The electron affinity, ionisation energy and minimum direct gap shown below were not measured but calculated, with PBE0@PBE in GPAW 26.7.0, for 9 films with (11-20) faces. The structures used here were not relaxed with the same method but had been relaxed beforehand with LDA.

| crystal | crystal structure | film | electron affinity (eV) | ionisation energy (eV) | minimum direct gap (eV) |
|---|---|---|---|---|---|
| B3SbAsP(11-20) | P3m1 | 6.8 Å | 4.098 | 5.696 | 1.9 |
| NaAlSeS(11-20) | R3m | 9.0 Å | 2.190 | 5.827 | 3.6 |
| Zn2CdTe3(11-20) | P3m1 | 8.7 Å | 2.787 | 6.055 | 3.3 |
| Cs2ICl(11-20) | R-3m | 10.0 Å | 0.803 | 6.212 | 5.4 |
| SnC(11-20) | wurtzite | 3.5 Å, H-capped | 0.999 | 6.370 | 5.7 |
| Si3Ge(11-20) | P3m1 | 3.8 Å, H-capped | 1.998 | 6.375 | 4.7 |
| InAlN2(11-20) | P3m1 | 6.6 Å | 3.619 | 6.527 | 2.9 |
| Mg2ZnCdO4(11-20) | P3m1 | 6.6 Å | 3.240 | 7.288 | 4.0 |
| NaNbO3(11-20) | R3c | 8.1 Å | 3.289 | 8.744 | 5.5 |

There is a clear inverse trend between the electron affinity and the minimum direct gap. On the whole, the crystals with a larger electron affinity show a smaller minimum direct gap. An exception can be found in NaNbO3(11-20) and NaAlSeS(11-20). With 3.289 eV, NaNbO3(11-20) has a larger electron affinity than NaAlSeS(11-20) with 2.190 eV, yet its minimum direct gap (5.5 eV) is larger than the minimum direct gap of NaAlSeS(11-20) (3.6 eV).